For 12 crystals that contain carbon I have put together the formation energy, mean nearest-neighbour distance and density below. None of these numbers are measured. They come from r2SCAN calculations run in VASP 6.6.1. Only the mean atomic mass is not a calculated value here. It is taken from the formula of each crystal.

| crystal | formation energy (eV/atom) | mean nearest-neighbour distance (Å) | mean atomic mass (u) | density (g/cm³) |
|---|---|---|---|---|
| SiC3 (Cc) | 0.651 | 1.6521 | 16 | 3.6 |
| Mg2C3 (C2/m) | 0.034 | 1.6866 | 17 | 2.6 |
| NbBC2 (P3m1) | 0.525 | 1.8492 | 32 | 5.1 |
| Si4GeSnC4 (P3m1) | 0.210 | 1.9383 | 35 | 4.4 |
| Ti3Al3C5 (P6_3/mmc) | -0.662 | 2.0518 | 26 | 4.0 |
| NbV3C4 (Pm-3m) | -0.554 | 2.1263 | 37 | 6.3 |
| Cr4BC (I422) | 0.013 | 2.1466 | 38 | 7.1 |
| SnC (wurtzite) | 0.693 | 2.1866 | 65 | 6.7 |
| HfTi4NbC6 (P3m1) | -0.976 | 2.1982 | 45 | 6.9 |
| Ru2Mo2As3C (P3m1) | 0.115 | 2.4009 | 79 | 9.2 |
| Ti4Si3C (Fmmm) | -0.148 | 2.4830 | 36 | 4.3 |
| KIn2AsC (P4mm) | 0.316 | 2.5244 | 71 | 4.5 |

The formation energy ranges from -0.976 eV/atom for HfTi4NbC6 up to 0.693 eV/atom for SnC. If you sort the crystals by mean nearest-neighbour distance, the formation energy jumps around without any clear trend.